Below: density, c-axis Drude plasma energy and c-axis product of resistivity and mean free path for 12 crystals of space group P3m1 that contain cobalt, as calculated with PBE in VASP 6.6.1.

\begin{tabular}{lrrr}
\hline
crystal & density (g/cm³) & c-axis Drude plasma energy (eV) & c-axis product of resistivity and mean free path (×10⁻¹⁶ Ω m²) \\
\hline
AlCoCu & 6.63 & 5.6 & 10.56 \\
AlCo2Cu & 7.16 & 5.1 & 10.64 \\
CoNiSi & 7.46 & 2.6 & 18.11 \\
Fe2CoNi & 8.38 & 4.9 & 10.00 \\
InCo2Cu & 8.59 & 5.3 & 13.52 \\
MnFe2Co & 8.96 & 4.7 & 7.44 \\
Co2CuAg & 9.22 & 5.5 & 13.49 \\
CoPdGe & 9.38 & 4.2 & 14.83 \\
Co2AgRu & 10.10 & 3.6 & 16.86 \\
CoRu & 10.70 & 4.9 & 8.25 \\
FeCoPt & 13.02 & 5.0 & 12.07 \\
CoPdPt & 14.05 & 5.4 & 10.19 \\
\hline
\end{tabular}

The highest density in the table was found for CoPdPt, at 14.05 g/cm³. The lowest density was that of AlCoCu, at 6.63 g/cm³. No clear tendency linked the density to the c-axis Drude plasma energy among these crystals. Averaged over the 4 crystals that contain copper, the density was 7.90 g/cm³, against 10.26 g/cm³ for the rest. Although the c-axis Drude plasma energy was almost equal for Co2CuAg and CoPdPt (5.5 eV, 5.4 eV), the density was 9.22 g/cm³ for Co2CuAg and 14.05 g/cm³ for CoPdPt.

With PBE, calculated volumes usually came out a little large and the densities correspondingly a little low.